The table below lists the calculated transverse speed of sound, band gap and elastic constant C13 of 13 crystals that contain chlorine. All values were obtained with PBEsol in the unnamed plane-wave code.

```
crystal,transverse speed of sound (km/s),band gap (eV),C13 (GPa)
Sr2ClF3 (R3m),2.2,5.895,26
LiScNCl (R3m),3.6,3.510,23
Cs4HfGeCl12 (R-3m),1.3,2.559,6
Cd2PCl (R3m),1.4,0.000,15
KMnAgCl6 (P312),1.3,0.672,10
ScCu2N2Cl (P-6m2),3.0,0.000,94
Sr5Br8Cl2 (P4/n),1.8,4.493,19
K2Na3Cl5 (I4/mmm),2.4,4.815,8
Cs4GeSnCl12 (R-3m),1.3,2.315,6
BaSrAsCl (P4/mmm),2.2,0.000,9
MgZr2P3Cl (P4/mmm),3.6,0.000,29
LaBi2ClO4 (P4/mmm),1.9,1.162,31
Ca5Br8Cl2 (P4/n),2.1,4.234,19
```

In this table, the elastic constant C13 and the band gap show no clear relation to each other. Not every crystal in this list is known to be obtainable, and calculations of this sort cannot decide the question. A few exist only on paper.